Calculated density, minimum direct gap and volume per atom for crystals that contain arsenic

The following table gathers the density, minimum direct gap and volume per atom of 9 crystals that contain arsenic. All values come from calculations with SCAN, carried out in VASP 6.6.1. We should keep in mind that such calculations say nothing about whether every one of these crystals can be made. Some of them are known only on paper.

```
crystal	density (g/cm³)	minimum direct gap (eV)	volume per atom (Å³)
Ca2AsI (P3m1)	3.4	2.51	34.3
In2AsP (P-4m2)	5.2	0.42	26.9
GaIn3As3P (Pm)	5.3	0.25	26.1
Ga2In2As3P (P3m1)	5.2	0.27	24.8
GaAlAs2 (P-4m2)	4.5	1.37	22.8
Ga4As3P (P-43m)	5.0	1.03	22.0
Hf2InFe4As (R-3m)	11.7	0.50	13.6
Ti2InFe4As (R-3m)	8.5	0.41	12.5
Mg2Sb3AsO12 (Cmm2)	5.9	1.71	10.7
```

The volume per atom is largest for Ca2AsI, where it reaches 34.3 Å³, and smallest for Mg2Sb3AsO12, where it comes to 10.7 Å³. On the whole, crystals with a higher density tend to have a smaller volume per atom, although the trend is not without exceptions.

GaIn3As3P is one case that doesn't fit. Its density of 5.3 g/cm³ is higher than the 5.0 g/cm³ of Ga4As3P. Its volume per atom of 26.1 Å³ is larger than the 22.0 Å³ of Ga4As3P. Density is the mean atomic mass over the volume per atom, so the larger volume per atom of GaIn3As3P is outweighed by the mass of its atoms. They average 83.74 u, against 66.83 u for Ga4As3P, and this is why GaIn3As3P is the denser crystal. The crystals In2AsP and GaAlAs2 also go against the tendency. With 5.2 g/cm³ against 4.5 g/cm³, In2AsP has the higher density of the two, but its volume per atom (26.9 Å³) is larger than the 22.8 Å³ of GaAlAs2. Here In2AsP is denser than GaAlAs2 in spite of its larger volume per atom. The explanation is the mean atomic mass, 83.88 u for In2AsP against 61.64 u for GaAlAs2, since density is this mass divided by the volume per atom.